## The formation energy, density and volume per atom of crystals that contain silver

We calculate the formation energy, density and volume per atom of 12 crystals that contain silver with PBEsol in VASP 6.6.1, and the following table reports the results. Unlike the other columns, the mean atomic mass requires no calculation, since the formula determines it.

<table>
<tr><th>crystal</th><th>structure</th><th>formation energy (eV/atom)</th><th>density (g/cm³)</th><th>volume per atom (Å³)</th><th>mean atomic mass (u)</th></tr>
<tr><td>ZrAg2WO6</td><td>R-3</td><td>-1.9146</td><td>7.99</td><td>12.2</td><td>58.7</td></tr>
<tr><td>ScAgSeS</td><td>R3m</td><td>-1.1200</td><td>5.55</td><td>19.7</td><td>66.0</td></tr>
<tr><td>MgAgSb</td><td>half-Heusler</td><td>-0.2555</td><td>6.22</td><td>22.6</td><td>84.6</td></tr>
<tr><td>Ni2AgTe4</td><td>spinel</td><td>-0.1576</td><td>7.45</td><td>23.4</td><td>105.1</td></tr>
<tr><td>AgSi2P3</td><td>Imm2</td><td>-0.1292</td><td>3.72</td><td>19.1</td><td>42.8</td></tr>
<tr><td>ZnAg2GeTe4</td><td>I-4</td><td>-0.1248</td><td>6.06</td><td>29.6</td><td>108.0</td></tr>
<tr><td>Mg3Ag</td><td>P6_3/mmc</td><td>-0.1246</td><td>3.85</td><td>19.5</td><td>45.2</td></tr>
<tr><td>Ag3BiTe4</td><td>C2/m</td><td>-0.0563</td><td>8.21</td><td>26.4</td><td>130.4</td></tr>
<tr><td>AlAg</td><td>P3m1</td><td>-0.0484</td><td>6.86</td><td>16.3</td><td>67.4</td></tr>
<tr><td>Ni2Cu3Ag</td><td>Amm2</td><td>0.0948</td><td>9.70</td><td>11.9</td><td>69.3</td></tr>
<tr><td>Ag6Au5Sb3</td><td>P3m1</td><td>0.1316</td><td>12.57</td><td>18.8</td><td>142.7</td></tr>
<tr><td>AgRhRu2</td><td>P3m1</td><td>0.1545</td><td>12.08</td><td>14.2</td><td>103.2</td></tr>
</table>

Ag6Au5Sb3 shows the highest density in the table (12.57 g/cm³), while AgSi2P3 shows the lowest (3.72 g/cm³). As a rule, though not without exception, the crystals with the higher mean atomic mass also show the higher density. One exception concerns ZnAg2GeTe4 and ZrAg2WO6: ZnAg2GeTe4 has the higher mean atomic mass, 108.0 u compared with 58.7 u, but its density, 6.06 g/cm³, is lower than the 7.99 g/cm³ of ZrAg2WO6. Although the atoms of ZnAg2GeTe4 weigh more than those of ZrAg2WO6, ZnAg2GeTe4 has the lower density. Its atoms occupy more space, 29.6 Å³ against 12.2 Å³, and this outweighs their greater mass. Ni2AgTe4 and AgRhRu2 have nearly the same mean atomic mass, 105.1 u and 103.2 u, yet their density differs clearly: 7.45 g/cm³ against 12.08 g/cm³.